# Static permittivity and effective electron mass, crystals that contain cadmium

Static permittivity and effective electron mass of 9 crystals that contain cadmium, from PBE+D3(BJ) calculations in VASP.

```
crystal    structure  static relative permittivity  electron mass (mₑ)
CdI2          P6_3mc                          10.8                0.44
HfCdBr6           R3                           9.2                0.97
CdHgCl4         C2/m                           8.3                0.42
ZnCdI2Br2       Pmm2                           8.0                0.26
MgCdI2Br2       Pmm2                           7.1                0.33
CaCdBr4         P2/m                           7.0                0.37
Mg3CdO4        P-43m                           6.7                0.29
CdGeCl6           R3                           6.7                1.02
MgCdCl4         P2/m                           6.3                0.42
```

Of all entries, CdGeCl6 has the largest effective electron mass and ZnCdI2Br2 the smallest effective electron mass, with 1.02 mₑ and 0.26 mₑ. Static permittivity shows no clear dependence on effective electron mass among these crystals.